The formation energy and lattice parameter a of 7 crystals of the CsCl type are listed in the table below. All values were calculated at the PET-MAD-S 1.6 level with UPET 0.3.1.

\begin{tabular}{lrr}
\hline
crystal & formation energy (eV/atom) & a (Å) \\
\hline
LaMg & -0.133 & 3.982 \\
MgAu & -0.600 & 3.279 \\
PbTe & -0.252 & 3.994 \\
CaPd & -0.683 & 3.501 \\
TiTa & 0.092 & 3.269 \\
TiMo & -0.065 & 3.164 \\
TlBr & -1.085 & 4.009 \\
\hline
\end{tabular}

Of all entries, TlBr shows the largest lattice parameter a (4.009 Å) and TiMo the smallest (3.164 Å). Crystals with a higher formation energy tend to have a smaller lattice parameter a. A deviation is observed for LaMg compared with MgAu. Its formation energy is higher (−0.133 eV/atom against −0.600 eV/atom), but its lattice parameter a (3.982 Å) is larger than that of MgAu (3.279 Å).